The volume per atom, density and formation energy shown here were calculated for 14 crystals that contain vanadium with CP2K at the PBE level.

```
crystal,volume per atom (Å³),density (g/cm³),formation energy (eV/atom)
Ti2V2Si3Ge (Fmm2),14.46,5.09,-0.3663
YVO4 (I4_1/a),12.08,4.67,-2.9924
TiNbVCo9 (P4mm),11.45,8.73,-0.1539
Nb2VN3 (C2/m),10.16,7.59,-1.0452
TaVO5 (P2_1/m),13.14,5.63,-2.5892
ZrVMn (Imma),15.32,7.12,-0.1570
TaVO5 (Cm),13.20,5.61,-2.5736
Ti2VCN2 (I4/mmm),9.46,5.46,-1.3192
Nb3V2N5 (R-3m),10.00,7.48,-1.0199
VWC (Pna2_1),11.71,11.67,-0.3720
VAlRe2 (F-43m),14.30,13.08,-0.1252
V5W3Ge (Fmm2),14.45,11.22,-0.0207
Li2TaVN4 (C2/m),9.76,6.42,-0.9695
TiVMn (Imma),13.69,6.22,-0.2190
```

In general, the density increases with the formation energy, though not in every case. Compare Ti2V2Si3Ge and Nb2VN3. With -0.3663 eV/atom, the formation energy of Ti2V2Si3Ge is higher than the -1.0452 eV/atom of Nb2VN3, yet its density, 5.09 g/cm³, is lower than 7.59 g/cm³.